Each of the 11 zinc vacancies in the table was calculated with PBEsol in the unnamed code, and the columns give the defect formation energy, outward shift of the neighbours, density of states near the Fermi level and maximum shift of a host atom that came out.

| crystal | crystal structure | defect | defect formation energy (eV) | mean outward shift of neighbours (Å) | DOS within 0.4 eV of the Fermi level (states/eV per atom) | max. shift of a host atom (Å) |
|---|---|---|---|---|---|---|
| LiZn3CdPt3 | P-4m2 | Zn vacancy (next to 4 Cd, 4 Pt and 4 Zn), cell of 31 atoms | 0.7 | −0.055 | 0.341 | 0.267 |
| Zn3Al2Pt3 | Pm | Zn vacancy (next to 3 Al, 6 Pt and 4 Zn), cell of 31 atoms | 1.0 | −0.042 | 0.311 | 0.143 |
| ThZn4 | I4/mmm | Zn vacancy (5-fold site), −1.5% biaxial strain in the (001) plane, cell of 24 atoms | 1.1 | −0.251 | 0.670 | 0.355 |
| Sr3Zn4Sb4 | Immm | Zn vacancy, cell of 32 atoms | −0.5 | 0.022 | 0.326 | 0.485 |
| Zn2NiCu | Pmmm | Zn vacancy, cell of 31 atoms | 1.6 | −0.040 | 0.385 | 0.155 |
| ZnCuS2 | P-4m2 | Zn vacancy, cell of 31 atoms | 3.2 | −0.113 | 0.625 | 0.120 |
| TiZnTe4 | P2/m | Zn vacancy, cell of 23 atoms | 0.8 | −0.090 | 0.541 | 0.175 |
| BaMg2Zn2Si3 | P-4m2 | Zn vacancy, cell of 31 atoms | 1.1 | 0.073 | 0.239 | 0.178 |
| ZnAgPt2 | Pmmm | Zn vacancy, +1% biaxial strain in the (100) plane, cell of 31 atoms | 2.7 | −0.033 | 0.468 | 0.112 |
| Th3LaZn2 | Fmm2 | Zn vacancy, cell of 23 atoms | 1.3 | 0.123 | 1.201 | 0.123 |
| La2MgZn3Al4 | P-4m2 | Zn vacancy (4-fold site), cell of 29 atoms | 2.2 | −0.004 | 0.427 | 0.054 |

The maximum shift of a host atom spans the range from 0.054 Å for the Zn vacancy in La2MgZn3Al4 to 0.485 Å for the Zn vacancy in Sr3Zn4Sb4. If you compare two crystals from the table, the one with the higher defect formation energy usually has the smaller maximum shift of a host atom. Compare the Zn vacancy in ThZn4 with the Zn vacancy in TiZnTe4. Although the Zn vacancy in ThZn4 has a higher defect formation energy (1.1 eV versus 0.8 eV), its maximum shift of a host atom is larger (0.355 Å versus 0.175 Å).

The defects are neutral, and their energies refer to atoms exchanged with the pure elements.